For 10 crystals that contain indium, the elastic constant C11, shear modulus, mean nearest-neighbour distance and elastic constant C44 were calculated in SIESTA 5.4.2 at the optB88-vdW level and are listed in the table.

| crystal | structure | C11 (GPa) | shear modulus (GPa) | mean nearest-neighbour distance (Å) | C44 (GPa) |
|---|---|---|---|---|---|
| Y2InN3 | P-3m1 | 303.8 | 87.6 | 2.4127 | 72.17 |
| GaInS2 | P-6m2 | 84.2 | 20.0 | 2.4859 | 13.59 |
| Ga3InSe2S2 | P3m1 | 81.2 | 17.0 | 2.4991 | 8.75 |
| GaInS2 | R3m | 80.8 | 17.5 | 2.4884 | 10.22 |
| In2SbP | P3m1 | 72.9 | 20.6 | 2.6782 | 17.11 |
| GaInSb2 | P-4m2 | 71.0 | 21.1 | 2.7631 | 26.76 |
| InAs | zinc blende | 68.9 | 23.7 | 2.6899 | 31.44 |
| In2SeS | R3m | 65.2 | 15.8 | 2.6460 | 11.89 |
| In4Sb3P | P-43m | 60.3 | 19.9 | 2.7363 | 25.27 |
| Cs2InAgBr6 | Fm-3m | 42.5 | 10.3 | 2.9883 | 9.34 |

At the two ends of the mean nearest-neighbour distance range are Cs2InAgBr6, with 2.9883 Å, and Y2InN3, with 2.4127 Å. Crystals with a higher elastic constant C11 mostly have a smaller mean nearest-neighbour distance. Compare GaInSb2 and In2SeS: the elastic constant C11 of GaInSb2 is higher (71.0 GPa against 65.2 GPa), while its mean nearest-neighbour distance of 2.7631 Å is larger than the 2.6460 Å of In2SeS.